# Table of lattice parameter a, shear modulus and bulk modulus for crystals of space group Pm-3m that contain nitrogen

The lattice parameter a, shear modulus and bulk modulus of 9 crystals of space group Pm-3m that contain nitrogen are tabulated below. I obtained them from calculations with GFN1-xTB, carried out in tblite 0.8.0. Unlike the calculated columns, the mean atomic mass needs nothing beyond the formula.

| crystal | a (Å) | shear modulus (GPa) | mean atomic mass (u) | bulk modulus (GPa) |
|---|---|---|---|---|
| B4PN3 | 3.829 | 175 | 14.5 | 273.6 |
| B4P3N | 4.229 | 130 | 18.8 | 208.1 |
| Ti4C3N | 4.260 | 137 | 30.2 | 265.5 |
| Ti4CN3 | 4.217 | 117 | 30.7 | 245.6 |
| V4C3N | 4.106 | 112 | 31.7 | 208.2 |
| V4CN3 | 4.071 | 87 | 32.2 | 183.4 |
| ScGa3N4 | 4.276 | 92 | 38.8 | 90.4 |
| TiGa3N4 | 4.303 | 76 | 39.1 | 118.2 |
| TiIn3N4 | 4.581 | 103 | 56.0 | 116.6 |

TiIn3N4 has the largest lattice parameter a in the table, at 4.581 Å, and B4PN3 the smallest lattice parameter a, at 3.829 Å. Sorting the table by lattice parameter a puts most crystals in a similar order by mean atomic mass, so a larger lattice parameter a usually means a higher mean atomic mass.

Not every crystal fits. Compared with V4CN3, B4P3N has a larger lattice parameter a (4.229 Å versus 4.071 Å) but a lower mean atomic mass (18.8 u versus 32.2 u). The 4 crystals that contain titanium have a mean lattice parameter a of 4.340 Å. For the others the mean is 4.102 Å.